Results for crystals of space group Pm-3m, density, maximum zone-centre phonon frequency without LO shift and elastic constant C44

Here are the calculated density, maximum zone-centre phonon frequency without LO shift and elastic constant C44 for 15 crystals of space group Pm-3m, obtained with PET-OMat-S in UPET.

| crystal | density (g/cm³) | max. phonon at Γ, no LO shift (cm⁻¹) | C44 (GPa) |
|---|---|---|---|
| Na8SeS3 | 2.04 | 227.95 | 14 |
| Mg3AsH3 | 2.08 | 627.02 | 30 |
| Mg3PCl3 | 2.43 | 320.38 | 35 |
| Sc3AlC | 3.14 | 442.71 | 79 |
| Ti3NiSi8 | 3.59 | 395.38 | 36 |
| YB6 | 3.71 | 1337.06 | 25 |
| GaIn3Br3 | 5.04 | 111.16 | 12 |
| CdSn3S4 | 5.16 | 135.92 | 17 |
| CoRu3Si8 | 5.52 | 346.52 | 55 |
| SrCd3Se4 | 5.94 | 209.89 | 22 |
| TiCr3N4 | 6.00 | 523.80 | 82 |
| AlSn3N | 6.06 | 106.58 | 0 |
| Cd4Te3S | 6.64 | 128.52 | 19 |
| Mn4C | 7.14 | 742.29 | 86 |
| Ru3GaC | 9.85 | 520.23 | 105 |

As a tendency, a higher elastic constant C44 goes with a higher maximum zone-centre phonon frequency without LO shift. Compare Sc3AlC with YB6: elastic constant C44 79 GPa against 25 GPa, maximum zone-centre phonon frequency without LO shift 442.71 cm⁻¹ against 1337.06 cm⁻¹. The elastic constant C44 of Sc3AlC is higher, and still its maximum zone-centre phonon frequency without LO shift is lower. Likewise, the elastic constant C44 of CoRu3Si8 is higher than that of Mg3AsH3 (55 GPa and 30 GPa), yet its maximum zone-centre phonon frequency without LO shift is lower, with 346.52 cm⁻¹ for CoRu3Si8 and 627.02 cm⁻¹ for Mg3AsH3. YB6 has the highest maximum zone-centre phonon frequency without LO shift in the table (1337.06 cm⁻¹). The lowest maximum zone-centre phonon frequency without LO shift belongs to AlSn3N (106.58 cm⁻¹).